For 7 crystals of space group Imm2, the following table gives the minimum direct gap, effective electron mass and mean nearest-neighbour distance. All values were calculated with PBEsol, using Quantum ESPRESSO 7.5.

```
crystal	minimum direct gap (eV)	electron mass (mₑ)	mean nearest-neighbour distance (Å)
Hf2SiGeO8	2.43	0.4	1.86
AlGaCu2O4	1.50	0.5	1.87
LaYAl2O6	4.13	0.8	1.98
Al3Ga2Sb4As	0.48	0.1	2.60
YScBN3	0.79	0.4	1.92
BeCd2SeS2	1.51	0.2	2.26
ZnCd2Te2Se	0.51	0.1	2.65
```

On the whole, the effective electron mass is smaller where the mean nearest-neighbour distance is larger, though the tendency is not without exceptions. The tendency has exceptions. One is LaYAl2O6, which has a larger mean nearest-neighbour distance than Hf2SiGeO8 (1.98 Å against 1.86 Å) but an effective electron mass of 0.8 mₑ, larger than the 0.4 mₑ of Hf2SiGeO8. Looking down the column for mean nearest-neighbour distance, we find the largest value for ZnCd2Te2Se (2.65 Å) and the smallest for Hf2SiGeO8 (1.86 Å).